Calculated density and volume per atom for crystals that contain palladium

Here we list density and volume per atom for 16 crystals that contain palladium. The calculations used PBEsol and were run in VASP. Mean atomic mass comes from the chemical formula, not from the calculations.

| crystal | density (g/cm³) | mean atomic mass (u) | volume per atom (Å³) |
|---|---|---|---|
| CoPd2Si6 (I4/mmm) | 5.6 | 48.9 | 14.538 |
| Ti2PdSi2 (P4/mbm) | 5.9 | 51.7 | 14.483 |
| Fe3Pd (Cmmm) | 9.2 | 68.5 | 12.370 |
| Ba3PdO4 (I4/mmm) | 6.9 | 72.8 | 17.555 |
| Pd4Si3Ge (P2_1/m) | 8.1 | 72.8 | 14.865 |
| Fe9Pd2Pt (Cmmm) | 10.2 | 75.9 | 12.348 |
| AlPd3 (I4/mcm) | 10.1 | 86.6 | 14.288 |
| PdPtSe2S2 (P2_1/c) | 6.9 | 87.3 | 20.909 |
| Pd4S (P-42_1c) | 10.5 | 91.5 | 14.430 |
| MgPd2Sn2 (P4/nmm) | 7.7 | 94.9 | 20.413 |
| PdPtSiGe (P4mm) | 11.2 | 100.6 | 14.887 |
| Eu2AlPd2 (Fdd2) | 8.2 | 108.7 | 21.906 |
| Ag2PdSn (P2_1/m) | 10.6 | 110.2 | 17.206 |
| PdSn (CsCl type) | 10.3 | 112.6 | 18.182 |
| Cu2AuPdSn4 (P2/m) | 9.5 | 113.2 | 19.744 |
| PrPdSb2 (P4/nmm) | 8.9 | 122.7 | 22.776 |

In most cases, the mean atomic mass is higher where the volume per atom is larger. This is a tendency, not a rule. Compare CoPd2Si6 and Fe9Pd2Pt. CoPd2Si6 has the larger volume per atom, 14.538 Å³ against 12.348 Å³. But its mean atomic mass is lower, 48.9 u against 75.9 u. Likewise, PdPtSe2S2 has a larger volume per atom than Ag2PdSn, 20.909 Å³ against 17.206 Å³, but a lower mean atomic mass, 87.3 u against 110.2 u. For the 4 crystals that contain silicon, the volume per atom averages 14.693 Å³. For the remaining crystals it averages 17.677 Å³.